Results for point defects in crystals that contain oxygen: change in volume per atom, distance to the site's neighbours, gap between filled and empty levels and maximum atomic spin moment

We computed change in volume per atom, distance to the site's neighbours, gap between filled and empty levels and maximum atomic spin moment with PBEsol in VASP for 11 point defects in crystals that contain oxygen, and the table gives the results.

| crystal | crystal structure | defect | change in volume (%) | mean distance to neighbours (Å) | gap between filled and empty levels (eV) | max. spin moment of an atom (μB) |
|---|---|---|---|---|---|---|
| SnO2 | rutile | P-doped, +2% biaxial strain in the (001) plane, cell of 24 atoms | 2.9 | 2.3920 | 0.03 | 0.33 |
| ZrHfO4 | Pc | 6.25% N | 0.4 | 2.2132 | 0.31 | 0.42 |
| MgSe2O5 | Pbcn | In-doped, cell of 32 atoms | 4.1 | 2.0521 | 0.26 | 0.23 |
| LuAgO2 | R-3m | Pb-doped, cell of 28 atoms | 1.3 | 2.3493 | 0.00 | 0.19 |
| ZrO2 | P4_2/nmc | Bi-doped, cell of 24 atoms | 3.1 | 2.2044 | 0.15 | 0.18 |
| ScAlO3 | R3c | Ti-doped, cell of 40 atoms | -0.2 | 2.0693 | 0.00 | 0.83 |
| ZnN2O6 | Pa-3 | Ge-doped, cell of 36 atoms | 4.4 | 1.6925 | 0.00 | 0.09 |
| MnFeC2O6 | R-3 | B-doped, cell of 40 atoms | -0.2 | 1.3821 | 0.00 | 4.50 |
| In2Si2O7 | C2/m | 14.3% N | 1.8 | 1.6774 | 0.43 | 0.50 |
| Mg2Zn3Cd3O8 | P3m1 | 16.7% Au | 1.2 | 2.2193 | 0.00 | 0.47 |
| SiO2 | P3_221 | 16.7% B | -6.4 | 1.4600 | 0.04 | 0.22 |

For these crystals, the change in volume per atom does not follow the gap between filled and empty levels in any consistent way.